### Table of volume per atom, density and lattice parameter b: crystals of space group Pbam that contain oxygen

Here we compare 16 crystals of space group Pbam that contain oxygen by their volume per atom, density and lattice parameter b. The values are not measured but calculated, with MACE-MPA-0 in MACE.

| crystal | volume per atom (Å³) | density (g/cm³) | b (Å) |
|---|---|---|---|
| Zn2SnO4 | 12.1 | 6.144 | 9.7517 |
| Ba2PbO4 | 18.5 | 6.983 | 10.7974 |
| Sr2PbO4 | 16.1 | 6.570 | 10.3102 |
| Ca2HfO4 | 13.4 | 5.693 | 9.9532 |
| Ca2PbO4 | 14.3 | 5.825 | 9.9458 |
| Ca2Cr2O5 | 12.1 | 4.016 | 10.0829 |
| HfCd2O4 | 13.6 | 8.154 | 10.5108 |
| Cu2SnO4 | 11.5 | 6.410 | 10.0600 |
| Al2Ga2Bi2O9 | 12.9 | 6.457 | 8.3299 |
| Ca2Mn2O5 | 12.2 | 4.082 | 10.1383 |
| Mg2SnO4 | 11.5 | 4.755 | 9.9420 |
| Mg2SiO4 | 9.1 | 3.678 | 8.8868 |
| Sr2Mn2O5 | 13.3 | 5.055 | 10.8848 |
| Nb2O5 | 17.7 | 3.559 | 12.3703 |
| Cd2SiO4 | 11.2 | 6.684 | 9.7895 |
| Ta2O5 | 17.4 | 6.034 | 12.3889 |

The lattice parameter b ranges from 8.3299 Å for Al2Ga2Bi2O9 to 12.3889 Å for Ta2O5. By and large, volume per atom and lattice parameter b rise together in this table, with a larger volume per atom usually meaning a larger lattice parameter b. An exception is Al2Ga2Bi2O9: its volume per atom is larger than that of Cu2SnO4 (12.9 Å³ against 11.5 Å³), yet its lattice parameter b is smaller (8.3299 Å against 10.0600 Å). In the series Ca2PbO4 9.9458 Å, Sr2PbO4 10.3102 Å, Ba2PbO4 10.7974 Å, only one element changes, moving down its group, and the lattice parameter b rises at each step.